This table lists elastic constant C13 and density for 16 crystals that contain indium, all calculated with PBE in VASP.

```
crystal             C13 (GPa)  density (g/cm³)
Al3GaIn2Sb6 (P3m1)       20.1              4.8
GaInCdSe4 (I-4)          20.9              5.1
AlInTe3 (P6_3/mmc)       23.6              5.4
AlIn5P6 (P3m1)           33.4              4.3
Al2InP3 (P3m1)           38.6              3.2
In3As2P (I-4m2)          39.9              5.1
InBAsN (P3m1)            40.6              5.8
Ba2InAgO4 (P4/mmm)       42.1              6.1
AlInAs2 (P-4m2)          43.0              4.6
InAuP2 (P-4m2)           47.5              6.7
InAgAu3 (P3m1)           73.2             12.9
GaInN2 (P3m1)            79.3              6.3
InAlN2 (R-3m)            81.4              6.6
In2O3 (R-3c)             99.4              6.9
YInN2 (I4_1/amd)        117.4              6.9
InAlN2 (P4/nmm)         120.8              6.4
```

Roughly speaking, crystals with a higher elastic constant C13 tend to have a higher density too. One exception is InAlN2 (P4/nmm) against InAgAu3: InAlN2 (P4/nmm) has the higher elastic constant C13 (120.8 GPa versus 73.2 GPa), but its density is lower, 6.4 g/cm³ versus 12.9 g/cm³. Take the 5 crystals that contain nitrogen: mean elastic constant C13 87.9 GPa. The others: mean elastic constant C13 43.8 GPa.

As a rule, PBE gives slightly larger volumes than measured, and therefore slightly lower densities.